Calculations with r2SCAN in VASP give the density and mean nearest-neighbour distance of the 10 crystals that contain tungsten shown in the table. Mean atomic masses derive from the formulas, not from the calculations.

```
crystal    structure  density (g/cm³)  mean nearest-neighbour distance (Å)  mean atomic mass (u)
TaWC2           Pmm2           14.702                                2.216                    97
RhW           P4/mmm           16.358                                2.729                   143
WMoC2           Pmm2           12.101                                2.195                    76
BaSrZnWO6      F-43m            7.248                                2.129                    57
HfW2Si6         C222            9.317                                2.549                    79
NbAl9W2          P-1            6.425                                2.651                    59
WSi3O8          Cmmm            6.311                                1.805                    33
TiWO5           Amm2            5.688                                1.883                    45
CrWO6           P2_1            5.290                                1.708                    41
W2C            P-31m           16.784                                2.103                   127
```

Density and mean atomic mass tend to rise together, a higher density mostly going with a higher mean atomic mass. The tendency does not hold for WMoC2 and HfW2Si6: the density of WMoC2 is higher (12.101 g/cm³ against 9.317 g/cm³), while its mean atomic mass is lower (76 u against 79 u).

That HfW2Si6 is less dense than WMoC2 while having heavier atoms follows from its volume per atom, 14.152 Å³ against 10.423 Å³. Among these crystals the density is highest for W2C (16.784 g/cm³) and lowest for CrWO6 (5.290 g/cm³). Averaged over the 4 crystals that contain oxygen, the density is 6.134 g/cm³, compared with 12.614 g/cm³ for the rest.